# Values of electron affinity, band gap and ionisation energy across films with (11-20) faces that contain selenium

Below are calculated electron affinity, band gap and ionisation energy for 11 films with (11-20) faces that contain selenium. The method throughout is r2SCAN, and the code is the unnamed code. The crystal structures were relaxed beforehand with PBEsol, not with the method used for these values.

```
crystal            crystal structure   film  electron affinity (eV)  band gap (eV)  ionisation energy (eV)
Zn4Se3S(11-20)                   R3m  3.9 Å                     3.1            3.0                   6.085
SnPb4Se5(11-20)                 R-3m  4.3 Å                     3.2            1.6                   4.791
MgZn4Se4S(11-20)                 R3m  8.0 Å                     3.4            2.7                   6.122
MgCdSeS(11-20)                  P3m1  6.3 Å                     3.5            2.9                   6.396
ZnHgSeS(11-20)                   R3m  4.1 Å                     3.8            2.1                   5.900
InCuSe2(11-20)                   R3m  4.1 Å                     3.9            1.5                   5.415
Pb3TeSeS(11-20)                 P3m1  6.5 Å                     3.9            0.7                   4.620
ZnHgTeSe(11-20)                  R3m  6.5 Å                     4.2            1.3                   5.478
ZnHg4Te4Se(11-20)                R3m  9.0 Å                     4.2            1.0                   5.212
Mn2TeSe(11-20)                   R3m  8.5 Å                     4.4            0.4                   4.803
Hg5Te2Se2S(11-20)                R3m  8.8 Å                     4.5            0.9                   5.325
```

No crystal in the table has a band gap above that of Zn4Se3S(11-20) (3.0 eV) or below that of Mn2TeSe(11-20) (0.4 eV). Crystals with a larger band gap tend to have a smaller electron affinity, though this is a tendency and not a strict rule.

Take MgCdSeS(11-20) (band gap 2.9 eV, electron affinity 3.5 eV) and SnPb4Se5(11-20) (band gap 1.6 eV, electron affinity 3.2 eV). The first has the larger band gap, but its electron affinity is larger, which goes against the trend. ZnHgTeSe(11-20) and Pb3TeSeS(11-20) likewise do not follow the tendency. Although ZnHgTeSe(11-20) has the larger band gap of the two (1.3 eV versus 0.7 eV), ZnHgTeSe(11-20) has a larger electron affinity, with 4.2 eV versus 3.9 eV for Pb3TeSeS(11-20). For the 5 entries that contain tellurium, the mean band gap comes to 0.9 eV. For all other entries it is 2.3 eV.